Maximum gap near the Fermi level and substitution energy of selected point defects in crystals that contain carbon

For 10 point defects in crystals that contain carbon, the maximum gap near the Fermi level and substitution energy given below were computed with ABINIT at the PBE level.

```
crystal  crystal structure                                                                 defect  max. gap near the Fermi level (eV)  substitution energy (eV)
GeSiC2               P-4m2                                             In-doped, cell of 32 atoms                                 1.4                      2.70
Al4C3                 C2/m  Ge-doped, +1.2% biaxial strain in the (11-20) plane, cell of 28 atoms                                 1.2                      2.38
Si4SnC5               P3m1                                             In-doped, cell of 40 atoms                                 0.9                      0.61
SiC7                 P-42m     B-doped, +0.8% biaxial strain in the (001) plane, cell of 32 atoms                                 1.8                      0.38
C                  diamond                                              N-doped, cell of 54 atoms                                 3.2                      4.54
Al2CS                  R3m    P-doped, −3.6% biaxial strain in the (0001) plane, cell of 28 atoms                                 0.5                      0.17
Si5SnC6               P3m1                                             Al-doped, cell of 36 atoms                                 1.2                      1.14
Si2SnC3               P3m1                                             Ga-doped, cell of 24 atoms                                 0.7                     -0.92
Si5GeC6               P3m1                                              P-doped, cell of 48 atoms                                 1.1                      2.39
SiC                 P6_3mc                                             Ga-doped, cell of 48 atoms                                 1.8                      2.49
```

Among the crystals considered, N-doped C has the highest substitution energy (4.54 eV), while Ga-doped Si2SnC3 has the lowest (-0.92 eV). The substitution energy generally follows the maximum gap near the Fermi level, being higher in crystals whose maximum gap near the Fermi level is larger. One departure from the trend concerns B-doped SiC7 and P-doped Si5GeC6: the maximum gap near the Fermi level of B-doped SiC7 is larger (1.8 eV versus 1.1 eV), yet its substitution energy (0.38 eV) is lower than that of P-doped Si5GeC6 (2.39 eV).

All defects are neutral, and their energies refer to the exchange of atoms with the pure elements.